# Density of states near the Fermi level and work function of films with (100) faces

The table gives the density of states near the Fermi level and work function calculated for 9 films with (100) faces. The calculations were performed with CP2K 2026.2 at the rev-vdW-DF2 level. The atomic positions and cell parameters had been optimized with r2SCAN before these calculations were performed.

```
crystal          crystal structure    film  DOS within 0.2 eV of the Fermi level (states/eV per atom)  work function (eV)
BaMgSi(100)                 P4/nmm   9.2 Å                                                        0.3               2.762
LaPd2Sb2(100)               P4/nmm   4.6 Å                                                        0.6               4.315
Al4CuRu(100)                  I422   8.9 Å                                                        0.5               4.397
PdSn(100)                     Pnma   9.1 Å                                                        0.4               4.466
TiTaSi2Ge2(100)                 C2   8.5 Å                                                        0.5               4.474
Rh2Ru5(100)                   C2/m   4.4 Å                                                        1.6               5.020
RhW(100)                      Pmma  11.0 Å                                                        0.8               5.157
Cu2Pt(100)                  I4/mmm   5.5 Å                                                        0.7               5.503
AgAu2Pt3(100)                   C2   9.3 Å                                                        0.9               5.761
```

Crystals with a higher density of states near the Fermi level tend to have a larger work function as well. Contrary to this tendency, LaPd2Sb2(100) has a higher density of states near the Fermi level than PdSn(100) (0.6 states/eV per atom against 0.4 states/eV per atom), while its work function is smaller (4.315 eV against 4.466 eV).

A further exception is found for Rh2Ru5(100) and Cu2Pt(100). Although the density of states near the Fermi level of Rh2Ru5(100) is higher (1.6 states/eV per atom against 0.7 states/eV per atom), its work function is smaller (5.020 eV against 5.503 eV). Among the crystals considered, Rh2Ru5(100) has the highest density of states near the Fermi level, at 1.6 states/eV per atom, while the lowest density of states near the Fermi level, 0.3 states/eV per atom, is obtained for BaMgSi(100).